We computed the band gaps of 14 crystals that contain oxygen with LDA in FLEUR. The values are listed below. The geometries entering these calculations come from a prior relaxation with PBEsol. Unlike the other columns, the mean atomic mass does not come from the calculations but simply from the formula.

| crystal | mean atomic mass (u) | band gap (eV) |
|---|---|---|
| CsBiO3 (cubic perovskite) | 77.98 | 0.00 |
| Sr2ZrHfO6 (P4/mbm) | 54.09 | 3.82 |
| LaCuO2 (R-3m) | 58.61 | 2.41 |
| Ba2CdWO6 (Fm-3m) | 66.69 | 3.00 |
| ScBiO3 (P6_3/mmc) | 60.39 | 1.73 |
| Sr2CuAsO6 (Fm-3m) | 40.97 | 0.00 |
| V2SnPbO6 (Fm-3m) | 52.38 | 0.00 |
| Mg3Cu2O5 (R-3m) | 28.00 | 0.00 |
| Ba2LaTaO6 (P4/mmm) | 69.05 | 0.00 |
| ZrHfO4 (I4_1/a) | 55.62 | 4.17 |
| Gd2O3 (P6/mmm) | 72.50 | 1.46 |
| SrAs2O6 (P-31m) | 37.05 | 3.41 |
| SmO (rock salt) | 83.18 | 0.00 |
| ScNbSn2O6 (P4/mmm) | 47.13 | 1.06 |

The mean atomic mass does not follow the band gap in any obvious way here.

Calculated with LDA, band gaps usually come out smaller than in measurement.